Listed here are 8 crystals with the rock-salt structure with their lattice parameter a and density. The values were calculated with PBE+D3(BJ), using CP2K.

| crystal | a (Å) | density (g/cm³) |
|---|---|---|
| SnBi | 6.3042 | 8.7 |
| InN | 4.6915 | 8.3 |
| NaSb | 6.1479 | 4.1 |
| LiBr | 5.3764 | 3.7 |
| RbBr | 6.9130 | 3.3 |
| NaBr | 5.9306 | 3.3 |
| KBr | 6.5902 | 2.8 |
| KF | 5.3529 | 2.5 |

Of the crystals listed, RbBr has the largest lattice parameter a, at 6.9130 Å, and InN the smallest, at 4.6915 Å. Across the table, the lattice parameter a does not follow the density in any evident way. For LiBr 5.3764 Å, NaBr 5.9306 Å, KBr 6.5902 Å, RbBr 6.9130 Å, where one element moves down its group, the lattice parameter a grows throughout.